Calculated values, r2SCAN in VASP: substitution energy and change in volume per atom for 18 calcium-doped crystals, one row per crystal.

| crystal | crystal structure | defect | substitution energy (eV) | change in volume (%) |
|---|---|---|---|---|
| NaLaTi2O6 | I-42m | Ca-doped, cell of 40 atoms | -2.3 | 0.5 |
| MgSe | wurtzite | Ca-doped, cell of 36 atoms | -0.9 | 1.7 |
| NaMo3Se3 | P6_3/m | Ca-doped, cell of 28 atoms | -0.8 | -1.7 |
| MgCdC2O6 | R-3 | Ca-doped, cell of 40 atoms | -0.6 | 4.0 |
| InSb | zinc blende | Ca-doped, cell of 32 atoms | -0.3 | 1.3 |
| Mg2Si | antifluorite | Ca-doped, cell of 24 atoms | -0.2 | 2.7 |
| SrZrPI | R3m | Ca-doped, cell of 28 atoms | 0.0 | -0.9 |
| BaH2 | Pnma | Ca-doped, cell of 24 atoms | 0.3 | -4.6 |
| SrB6 | Pm-3m | Ca-doped, cell of 56 atoms | 0.4 | -0.5 |
| BaAu5 | P6/mmm | Ca-doped, cell of 36 atoms | 0.4 | -1.3 |
| Sr2GeS4 | P2_1/m | Ca-doped, cell of 28 atoms | 0.5 | -0.9 |
| Ba2ZrHfO6 | P4/mmm | Ca-doped, cell of 30 atoms | 0.8 | -0.9 |
| YGa3 | Cu3Au type | Ca-doped, cell of 32 atoms | 1.1 | 0.2 |
| YSb | zinc blende | Ca-doped, cell of 32 atoms | 1.2 | 0.6 |
| LiNbO2 | P6_3/mmc | Ca-doped, cell of 32 atoms | 1.6 | 3.9 |
| YGa2InN4 | I-4 | Ca-doped, cell of 32 atoms | 2.9 | 0.2 |
| La2YAlO6 | R-3 | Ca-doped, cell of 40 atoms | 4.0 | 0.1 |
| LiNbO3 | R3c | Ca-doped, cell of 40 atoms | 7.8 | 3.3 |

I get the lowest substitution energy for Ca-doped NaLaTi2O6 (-2.3 eV) and the highest substitution energy for Ca-doped LiNbO3 (7.8 eV). There is no clear trend linking the change in volume per atom to the substitution energy across these rows.

Defect energies are for neutral defects, with atoms exchanged with the pure elements.